Using VASP 6.6.1 with PBEsol, we computed the band gap, volume per atom and shear modulus of 11 crystals that contain selenium. The results are listed in the table.

```
crystal        structure  band gap (eV)  volume per atom (Å³)  shear modulus (GPa)
Y2SeO2             P-3m1           2.03                  16.9                66.51
NbCu3SeS3            R3m           1.54                  20.4                27.45
ZnBe2CdTe2Se2         Cm           1.32                  23.4                28.88
Na3AsSe4         P-42_1c           0.38                  24.2                 8.58
Cd4TeSe3            Pmm2           0.32                  29.6                14.74
AlGaTl2Se4         I-42m           0.31                  25.3                16.70
GaTlSe2           I4/mcm           0.25                  25.3                16.35
TaSe4             P4/mcc           0.00                  22.0                36.91
RhSe2               Pa-3           0.00                  17.9                59.33
PtSe2               Pa-3           0.00                  19.3                38.31
Se3S               Im-3m           0.00                  20.4                11.80
```

The shear modulus ranged from 8.58 GPa for Na3AsSe4 to 66.51 GPa for Y2SeO2. When the crystals were compared, those with a higher shear modulus mostly had a smaller volume per atom. The trend was broken by AlGaTl2Se4 and Se3S: although the shear modulus of AlGaTl2Se4 (16.70 GPa) was higher than that of Se3S (11.80 GPa), its volume per atom (25.3 Å³) was larger than that of Se3S (20.4 Å³).